We calculated the energy of the first bright exciton, exciton binding energy and refractive index at 589 nm with excitons of 6 crystals of space group I-42d with HSE06+BSE, using VASP 6.6.1. The results are summarized in the table. Before these calculations, all structures were relaxed with HSE06. The mean atomic mass comes from the formula of each crystal rather than from the calculations.

```
crystal,first bright exciton (eV),mean atomic mass (u),binding energy of the lowest direct exciton (eV),"refractive index at 589 nm, with excitons"
GeO2,4.7,35,1.328,1.7
CO2,9.2,15,1.466,1.8
MgCN2,4.5,16,1.410,1.8
ZnCN2,4.5,26,0.792,2.0
SnO2,3.0,50,1.136,1.9
GeS2,3.3,46,0.587,2.6
```

At 9.2 eV, the energy of the first bright exciton of CO2 is the highest in the set. At the other end is SnO2, with 3.0 eV. On the whole, the energy of the first bright exciton and the mean atomic mass move in opposite directions: a higher energy of the first bright exciton mostly goes with a lower mean atomic mass.

One exception is GeO2. Its energy of the first bright exciton of 4.7 eV is higher than the 4.5 eV of MgCN2, but its mean atomic mass, 35 u, is higher than that of MgCN2, 16 u. The mean energy of the first bright exciton is 6.1 eV among the 3 crystals that contain carbon and 3.7 eV among those that do not.